The mean nearest-neighbour distance and band gap given here for 10 sheets that contain molybdenum are results of vdW-DF-C09 calculations carried out with SIESTA.

```json
[
  {"crystal": "MoSnO5", "form": "single layer", "mean nearest-neighbour distance (Å)": 1.884, "band gap (eV)": 2.252},
  {"crystal": "WMoSe4", "form": "single layer", "mean nearest-neighbour distance (Å)": 2.550, "band gap (eV)": 1.575},
  {"crystal": "Mo2Te3Se", "form": "single layer", "mean nearest-neighbour distance (Å)": 2.646, "band gap (eV)": 1.181},
  {"crystal": "MoSe2", "form": "2 layers", "mean nearest-neighbour distance (Å)": 2.547, "band gap (eV)": 1.175},
  {"crystal": "MoSeS", "form": "turned 180°, S over a hollow", "mean nearest-neighbour distance (Å)": 2.458, "band gap (eV)": 0.914},
  {"crystal": "Mo3SnTe8", "form": "single layer", "mean nearest-neighbour distance (Å)": 2.803, "band gap (eV)": 0.000},
  {"crystal": "Mo3SnSe8", "form": "single layer", "mean nearest-neighbour distance (Å)": 2.601, "band gap (eV)": 0.000},
  {"crystal": "Mo3SnS8", "form": "single layer", "mean nearest-neighbour distance (Å)": 2.420, "band gap (eV)": 0.000},
  {"crystal": "VWMoS6", "form": "single layer", "mean nearest-neighbour distance (Å)": 2.380, "band gap (eV)": 0.000},
  {"crystal": "WMoTe2S2", "form": "2 layers", "mean nearest-neighbour distance (Å)": 2.528, "band gap (eV)": 0.000}
]
```

No systematic connection between the mean nearest-neighbour distance and the band gap can be made out from the values listed. A similar mean nearest-neighbour distance does not imply a similar band gap: WMoSe4 and WMoTe2S2 have 2.550 Å and 2.528 Å but 1.575 eV and 0.000 eV. The largest mean nearest-neighbour distance in the table is found for Mo3SnTe8 (2.803 Å), the smallest for MoSnO5 (1.884 Å).